## Table of work function and mean nearest-neighbour distance for films with (100) faces that contain tungsten

The table lists the work function and mean nearest-neighbour distance of 14 films with (100) faces that contain tungsten. All values were calculated with PBEsol in GPAW.

| crystal | crystal structure | film | work function (eV) | mean nearest-neighbour distance (Å) |
|---|---|---|---|---|
| CoW2Mo2(100) | – | 13 Å, Co at the surface | 5.0 | 2.514 |
| CoWSi(100) | Pnma | 9.0 Å | 4.9 | 2.327 |
| WSiGe(100) | I4mm | 4.9 Å | 4.9 | 2.510 |
| WGe2(100) | I4/mmm | 5.0 Å | 4.8 | 2.550 |
| W3Si4Ge2(100) | Fmm2 | 4.6 Å | 4.8 | 2.543 |
| AlW2MoSi5(100) | – | 12 Å, Al at the surface | 4.6 | 2.544 |
| Ga13W6Ge2(100) | – | 14 Å, Ge at the surface | 4.6 | 2.621 |
| WMoSi2Ge2(100) | – | 8 Å, Ge at the surface | 4.5 | 2.604 |
| TaWGe4(100) | Cmmm | 7.1 Å | 4.4 | 2.626 |
| NbWGe4(100) | C2/m | 12.5 Å | 4.3 | 2.678 |
| NiW2(100) | I4/mmm | 8.0 Å | 4.3 | 2.555 |
| NbWSi4(100) | Cmmm | 9.1 Å | 4.3 | 2.581 |
| W2Mo3(100) | – | 13 Å, Mo at the surface | 4.2 | 2.615 |
| TiTa2W3(100) | – | 10 Å, Ti at the surface | 3.8 | 2.690 |

The table shows a tendency. A larger work function usually comes with a smaller mean nearest-neighbour distance. An exception appears with Ga13W6Ge2(100) and NiW2(100). With 4.6 eV, Ga13W6Ge2(100) has the larger work function, while NiW2(100) has 4.3 eV. The mean nearest-neighbour distance of Ga13W6Ge2(100), 2.621 Å, is larger than the 2.555 Å of NiW2(100). A further counterexample is TaWGe4(100) compared with NbWSi4(100). The work function of TaWGe4(100) is 4.4 eV. The work function of NbWSi4(100) is 4.3 eV. Even so, the mean nearest-neighbour distance of TaWGe4(100) is larger: 2.626 Å for TaWGe4(100) against 2.581 Å for NbWSi4(100). No crystal in the table exceeds the mean nearest-neighbour distance of TiTa2W3(100), which is 2.690 Å. None falls below that of CoWSi(100), which is 2.327 Å.